Values of maximum shift of a host atom, outward shift of the neighbours and defect formation energy were computed with SevenNet-0 in SevenNet for 12 silicon vacancies in crystals that contain germanium. They are listed below.

```json
[
  {"crystal": "Si9Ge", "crystal structure": "R3m", "defect": "Si vacancy (site 1 of 9), cell of 29 atoms", "max. shift of a host atom (Å)": 2.2, "mean outward shift of neighbours (Å)": -0.59, "defect formation energy (eV)": 1.357},
  {"crystal": "Si2Ge", "crystal structure": "P-3m1", "defect": "Si vacancy (next to 1 Ge and 3 Si), cell of 23 atoms", "max. shift of a host atom (Å)": 2.1, "mean outward shift of neighbours (Å)": -0.55, "defect formation energy (eV)": 1.078},
  {"crystal": "Si3Ge7", "crystal structure": "R3m", "defect": "Si vacancy (site 3 of 3), cell of 39 atoms", "max. shift of a host atom (Å)": 2.0, "mean outward shift of neighbours (Å)": -0.55, "defect formation energy (eV)": 1.147},
  {"crystal": "SiGe", "crystal structure": "Pmma", "defect": "Si vacancy, −1.2% biaxial strain in the (100) plane, cell of 31 atoms", "max. shift of a host atom (Å)": 0.4, "mean outward shift of neighbours (Å)": -0.29, "defect formation energy (eV)": 1.581},
  {"crystal": "Si14GeSn", "crystal structure": "Cm", "defect": "Si vacancy (site 10 of 10), cell of 31 atoms", "max. shift of a host atom (Å)": 0.7, "mean outward shift of neighbours (Å)": -0.24, "defect formation energy (eV)": 1.184},
  {"crystal": "SiGe3", "crystal structure": "P3m1", "defect": "Si vacancy (site 2 of 2), cell of 31 atoms", "max. shift of a host atom (Å)": 0.3, "mean outward shift of neighbours (Å)": -0.23, "defect formation energy (eV)": 1.324},
  {"crystal": "Si15Ge", "crystal structure": "Amm2", "defect": "Si vacancy (site 3 of 11), cell of 31 atoms", "max. shift of a host atom (Å)": 0.2, "mean outward shift of neighbours (Å)": -0.18, "defect formation energy (eV)": 2.298},
  {"crystal": "Ni8Si3Ge", "crystal structure": "Pm", "defect": "Si vacancy (site 3 of 3), cell of 23 atoms", "max. shift of a host atom (Å)": 0.2, "mean outward shift of neighbours (Å)": 0.00, "defect formation energy (eV)": 2.257},
  {"crystal": "SiGe3O8", "crystal structure": "C2/m", "defect": "Si vacancy, cell of 47 atoms", "max. shift of a host atom (Å)": 0.1, "mean outward shift of neighbours (Å)": 0.10, "defect formation energy (eV)": 14.737},
  {"crystal": "SiGeO4", "crystal structure": "P-42_1m", "defect": "Si vacancy, cell of 23 atoms", "max. shift of a host atom (Å)": 0.2, "mean outward shift of neighbours (Å)": 0.11, "defect formation energy (eV)": 14.339},
  {"crystal": "Si2GeN4", "crystal structure": "I-42d", "defect": "Si vacancy, cell of 27 atoms", "max. shift of a host atom (Å)": 0.1, "mean outward shift of neighbours (Å)": 0.11, "defect formation energy (eV)": 10.528},
  {"crystal": "Si7Ge", "crystal structure": "R3m", "defect": "Si vacancy (site 2 of 7), cell of 31 atoms", "max. shift of a host atom (Å)": 0.8, "mean outward shift of neighbours (Å)": 0.21, "defect formation energy (eV)": 2.562}
]
```

For most crystals in the table, a larger outward shift of the neighbours corresponds to a higher defect formation energy. One exception is the Si vacancy in Si7Ge. Its outward shift of the neighbours is larger than that of the Si vacancy in SiGe3O8 (0.21 Å against 0.10 Å), but its defect formation energy, 2.562 eV, is lower than that of the Si vacancy in SiGe3O8, 14.737 eV. The same kind of exception occurs for the Si vacancy in Si14GeSn and the Si vacancy in Si9Ge. Although the Si vacancy in Si14GeSn has the larger outward shift of the neighbours of the two (-0.24 Å against -0.59 Å), its defect formation energy is lower: 1.184 eV against 1.357 eV. Here the defects carry no charge, and the energies are calculated for atoms exchanged with the pure elements.